For 16 crystals that contain sodium, the table gives the formation energy, band gap and effective electron mass obtained from PBE calculations in GPAW. The mean atomic mass is not a calculated result but follows from the formula.

```
crystal        structure  formation energy (eV/atom)  band gap (eV)  electron mass (mₑ)  mean atomic mass (u)
Na6CuAgO4            R-3                      -1.007          1.538               0.771                    31
K7NaO4             P-43m                      -1.008          1.655               0.389                    30
KNaGeF6            F-43m                      -2.704          5.678               0.682                    28
K4Na4Si3GeAs8         C2                      -0.373          0.784               0.924                    50
Na3Li2Ag3Se4          Cm                      -0.673          0.408               0.207                    60
Na2SrSnO4          P-6m2                      -1.742          0.418               0.449                    40
Na2SbH2I              Pm                      -0.403          0.457               0.114                    49
Na2BrF            P4/mmm                      -1.989          4.483               0.422                    36
NaCuH2S2            Pccm                      -0.374          1.568               0.344                    25
NaBiCl2F2           P4mm                      -1.871          2.722               0.399                    57
RbNa3F4            Pm-3m                      -2.550          4.706               0.555                    29
Na8TeSeO10            P1                      -1.407          1.497               0.515                    28
RbNa3Mg4F12        Im-3m                      -3.184          6.195               0.537                    24
Na3SbO4             P2/c                      -1.640          2.222               0.378                    32
Na2Bi2Te3Se         Imm2                      -0.530          0.431               0.092                   116
Na3Li3Sb2           P3m1                      -0.484          0.927               0.122                    42
```

Where the band gap is larger, the formation energy is usually lower. Compare NaCuH2S2 and Na2SrSnO4. Although the band gap of NaCuH2S2 is larger (1.568 eV against 0.418 eV), its formation energy (-0.374 eV/atom) is higher than the -1.742 eV/atom of Na2SrSnO4. The 5 crystals that contain fluorine have a mean band gap of 4.757 eV, the others one of 1.082 eV. The largest band gap in the table belongs to RbNa3Mg4F12 (6.195 eV), the smallest to Na3Li2Ag3Se4 (0.408 eV).